Below: density and volume per atom for 12 crystals that contain arsenic, as calculated with PBE in Quantum ESPRESSO. The column for mean atomic mass came from the chemical formula alone, not from any calculation.

```
crystal	structure	mean atomic mass (u)	density (g/cm³)	volume per atom (Å³)
LaRh2As2	P4/nmm	98.91	8.7	18.95
Al2Ga4As3P3	P3m1	54.21	4.0	22.23
InBAs2	P-4m2	68.87	5.5	20.88
La2Zn4AsPC2	P4mm	66.93	5.9	18.96
ScCo6AsP3	P-6m2	51.49	7.2	11.89
K4Ag2AsP	C2/m	59.75	3.3	29.95
CaCoPdAs2	I-4m2	71.05	6.5	18.18
AlIn2AsN4	Pm	48.45	5.5	14.65
SrAgAs	P6_3/mmc	90.14	5.9	25.43
Au2BiAsO8	C2	67.15	6.4	17.38
VWAsC	R3m	80.43	10.4	12.90
In4AsP3	Cc	78.39	4.8	27.15
```

The density was highest for VWAsC (10.4 g/cm³) and lowest for K4Ag2AsP (3.3 g/cm³). Crystals with a larger volume per atom mostly had a lower density. Against this tendency, the density of LaRh2As2 (8.7 g/cm³) was higher than that of AlIn2AsN4 (5.5 g/cm³), even though LaRh2As2 had the larger volume per atom (18.95 Å³ against 14.65 Å³). Density is mean atomic mass divided by volume per atom. For LaRh2As2 the volume per atom was larger than for AlIn2AsN4, but the mean atomic mass was also larger, 98.91 u against 48.45 u. The heavier atoms made LaRh2As2 the denser crystal. For SrAgAs and InBAs2 the tendency did not hold either. The volume per atom was 25.43 Å³ for SrAgAs and 20.88 Å³ for InBAs2, so the volume per atom of SrAgAs was larger. The density was 5.9 g/cm³ for SrAgAs and 5.5 g/cm³ for InBAs2, so the density of SrAgAs was higher. The mean atomic mass of SrAgAs was 90.14 u, that of InBAs2 68.87 u. This higher mass outweighed the larger volume per atom of SrAgAs, so SrAgAs came out denser. Density being mean atomic mass over volume per atom, nothing else was needed to explain it. The 5 crystals that contain phosphorus had a mean density of 5.0 g/cm³. The others had a mean of 7.0 g/cm³.